VASP 6.6.1 calculations with HSE06 gave the minimum direct gaps of the 15 crystals that contain tin in the table. All crystal structures had been relaxed with PBE+D3(BJ) before these calculations. Unlike the other columns, the mean atomic mass is fixed by the formula alone.

| crystal | structure | minimum direct gap (eV) | mean atomic mass (u) |
|---|---|---|---|
| Ti2SnS6 | P-3m1 | 1.19 | 45.20 |
| SiSn3S8 | P-3m1 | 2.26 | 53.39 |
| ZnSnO2 | Pm | 1.29 | 54.02 |
| ZnSnO2 | P4mm | 2.56 | 54.02 |
| SiSnSe2S2 | Pm | 1.49 | 61.48 |
| Sn4SeS7 | P3m1 | 1.82 | 64.85 |
| ZrSnSe2S2 | Pm | 1.20 | 72.00 |
| TiSn3Se5S3 | P3m1 | 1.09 | 74.59 |
| SnSeS | P2_1/m | 1.47 | 76.58 |
| SnSeS | Pmn2_1 | 1.40 | 76.58 |
| SiSn4Se10 | P-3m1 | 1.36 | 86.18 |
| SnPbO2 | P4mm | 2.43 | 89.48 |
| SnSb2Te2Se2 | R3m | 0.24 | 110.77 |
| TiSnI8 | P2 | 1.30 | 118.18 |
| HfSnI8 | P2 | 1.32 | 131.24 |

The largest minimum direct gap belongs to ZnSnO2 (P4mm), at 2.56 eV, and the smallest minimum direct gap to SnSb2Te2Se2, at 0.24 eV. No consistent trend links mean atomic mass and minimum direct gap in these data. The 3 crystals that contain oxygen have a mean minimum direct gap of 2.09 eV, the others one of 1.34 eV. For SiSn3S8, the mean atomic mass is 53.39 u and the minimum direct gap is 2.26 eV. For ZnSnO2 (Pm), they are 54.02 u and 1.29 eV. The mean atomic masses nearly agree, while the minimum direct gaps do not. Some of these crystals exist only on paper, and calculations of this kind do not show which of them can be made.